### Density and mean nearest-neighbour distance for a set of crystals that contain niobium

Calculated density and mean nearest-neighbour distance are tabulated for 10 crystals that contain niobium. Calculations were done with PET-MAD-S 1.6 in UPET. No calculation was needed for the mean atomic mass, which follows directly from the formula.

| crystal | structure | density (g/cm³) | mean atomic mass (u) | mean nearest-neighbour distance (Å) |
|---|---|---|---|---|
| KNbO3 | Amm2 | 4.561 | 36 | 2.065 |
| HfNbVN3 | Imm2 | 9.607 | 61 | 2.133 |
| TiNbSi2 | Immm | 5.412 | 49 | 2.580 |
| SrNb3C6 | R3m | 5.768 | 44 | 1.718 |
| NbW2Mo | Cmm2 | 14.097 | 139 | 2.733 |
| Nb2VN3 | P-6m2 | 7.603 | 46 | 2.165 |
| ScNbSi2 | Pmn2_1 | 4.920 | 49 | 2.522 |
| Zr3NbN4 | Pm-3m | 7.404 | 53 | 2.280 |
| NbMo3N4 | P-3m1 | 8.879 | 55 | 2.183 |
| NbSbSe4 | Cmmm | 5.472 | 88 | 2.611 |

The largest mean nearest-neighbour distance is found for NbW2Mo (2.733 Å), the smallest for SrNb3C6 (1.718 Å). A tendency is seen: as the mean atomic mass rises, the mean nearest-neighbour distance mostly rises with it. Compare HfNbVN3 (mean atomic mass 61 u, mean nearest-neighbour distance 2.133 Å) with TiNbSi2 (mean atomic mass 49 u, mean nearest-neighbour distance 2.580 Å). HfNbVN3 has the higher mean atomic mass, yet the smaller mean nearest-neighbour distance.